Below are the ionisation energy and electron affinity of 6 films with (010) faces. They were calculated, not measured. The method was PBE+D3(BJ), and the program was GPAW. The crystal structures had been relaxed with r2SCAN before these calculations.

```
crystal         crystal structure    film  ionisation energy (eV)  electron affinity (eV)
Sr3P4(010)                   Fdd2  12.9 Å                     3.2                   2.286
In3Sb2As(010)                Imm2  20.3 Å                     4.6                   4.431
In3SbAsP(010)                Imm2   6.6 Å                     4.7                   4.451
Al5GaSb6(010)                  Cm   6.6 Å                     4.7                   4.574
Al3Sb2As(010)                Imm2  12.7 Å                     4.9                   4.171
ZnBeHgTe3(010)                 Cm   8.5 Å                     5.1                   3.466
```

The ionisation energy ranges from 3.2 eV for Sr3P4(010) to 5.1 eV for ZnBeHgTe3(010). In this table, the ionisation energy does not follow the electron affinity in any clear way.